## Crystals that contain titanium and their calculated entropy at 298 K, heat capacity at 300 K, mean nearest-neighbour distance and Grüneisen parameter

Calculated values of the entropy at 298 K, heat capacity at 300 K, mean nearest-neighbour distance and Grüneisen parameter are reported for 14 crystals that contain titanium. All calculations were performed with VASP 6.6.1 at the PBEsol level.

| crystal | entropy at 298 K (J/(K·mol of atoms)) | isobaric heat capacity at 300 K (J/(K·mol of atoms)) | mean nearest-neighbour distance (Å) | Grüneisen parameter at 300 K |
|---|---|---|---|---|
| TiAlCuPt (F-43m) | 34.85 | 24.0 | 2.636 | 2.36 |
| TiNbC2 (P-6m2) | 14.90 | 17.9 | 2.097 | 1.05 |
| Mg3TiB8 (P6/mmm) | 11.06 | 16.0 | 1.989 | 1.32 |
| MgTiSe3 (R-3) | 35.85 | 24.1 | 2.559 | 1.55 |
| Ti2Ag (I4/mmm) | 32.62 | 24.1 | 2.806 | 1.53 |
| TiAl4 (I4/mmm) | 25.50 | 23.3 | 2.793 | 1.75 |
| TiAl2 (Cmmm) | 22.36 | 22.5 | 2.711 | 1.47 |
| Hf3TiB8 (P6/mmm) | 12.79 | 15.8 | 2.007 | 1.36 |
| Ba2TiNbO6 (Fm-3m) | 21.34 | 20.7 | 2.181 | 1.70 |
| TiTaN2 (P-3m1) | 18.15 | 19.7 | 2.164 | 1.86 |
| TiTaC2 (P4/mmm) | 16.12 | 18.0 | 2.180 | 1.72 |
| ScTi (Pmma) | 32.09 | 24.5 | 2.886 | 0.90 |
| TiCoSi (Pnma) | 22.79 | 22.2 | 2.369 | 1.52 |
| TiMo2B6 (R-3m) | 13.74 | 16.4 | 1.942 | 1.56 |

With 35.85 J/(K·mol of atoms), the entropy at 298 K of MgTiSe3 is the highest in the set. The lowest entropy at 298 K, 11.06 J/(K·mol of atoms), is calculated for Mg3TiB8. In most cases, the heat capacity at 300 K is higher where the entropy at 298 K is higher. An exception is provided by TiAlCuPt and ScTi: TiAlCuPt has the higher entropy at 298 K (34.85 J/(K·mol of atoms) against 32.09 J/(K·mol of atoms)), yet its heat capacity at 300 K is lower (24.0 J/(K·mol of atoms) against 24.5 J/(K·mol of atoms)). The mean entropy at 298 K is 12.53 J/(K·mol of atoms) for the 3 members that contain boron and 25.14 J/(K·mol of atoms) for the remainder of the set.